This table holds calculated band gaps for 18 crystals of space group C2/c. The method is PBE, and the program is Quantum ESPRESSO 7.5. Before these calculations, the structures had been relaxed with PBEsol. The mean atomic mass is not a calculated result. It follows from the formula. Band gaps calculated with PBE are usually smaller than measured ones.

```
crystal    band gap (eV)  mean atomic mass (u)
PdSb2                0.0                116.65
Sc2Te3               0.0                 94.54
Hg2P3Cl              1.1                 88.26
CsReN2F2             1.1                 64.19
Ta2O5                3.2                 63.13
KVSe2                0.0                 62.00
PbSeO4               3.4                 58.36
ScAuO3               1.1                 57.98
SnO2                 1.2                 50.24
TiSiGe               0.0                 49.53
LaNbO4               3.7                 49.30
LiSbS2               0.0                 48.21
CaSiSnO5             3.5                 33.36
MgGeO3               2.7                 28.99
Ca2VN3               1.7                 28.85
MgZnSi2O6            4.2                 24.18
MgSiO3               4.7                 20.08
SiO2                 5.7                 20.03
```

Averaged over the 10 crystals that contain oxygen, the band gap is 3.3 eV. Over the remaining ones it is 0.5 eV. Crystals with a larger band gap mostly have a lower mean atomic mass. Ta2O5 and LiSbS2 go against this. Ta2O5 has the larger band gap, 3.2 eV to 0.0 eV, while its mean atomic mass of 63.13 u is higher than the 48.21 u of LiSbS2.